**Crystals that contain oxygen: band gap, mean nearest-neighbour distance and density**

Below are band gap, mean nearest-neighbour distance and density of 9 crystals that contain oxygen. All values were calculated with PBEsol in GPAW. Compared with measurement, band gaps calculated with PBEsol are usually too small.

| crystal | structure | band gap (eV) | mean nearest-neighbour distance (Å) | density (g/cm³) |
|---|---|---|---|---|
| GeSiO3 | Amm2 | 2.74 | 1.7611 | 4.28 |
| SrCrO2 | P4/mmm | 0.00 | 2.1084 | 5.37 |
| Sr2LaNbO6 | I4/m | 3.10 | 2.1440 | 5.59 |
| ZrTiNb2O8 | Pmm2 | 0.00 | 2.0005 | 6.07 |
| Ba3Ti2NbO9 | Cmmm | 0.00 | 2.1597 | 6.36 |
| TaFeO4 | C2/m | 0.26 | 1.9131 | 6.47 |
| TaAlGe2O6 | P4/mmm | 1.20 | 2.0133 | 6.52 |
| CdO | NiAs type | 0.00 | 2.3579 | 8.16 |
| ZrHf3O8 | Cmmm | 3.45 | 2.1846 | 9.74 |

Density and band gap are not clearly related here.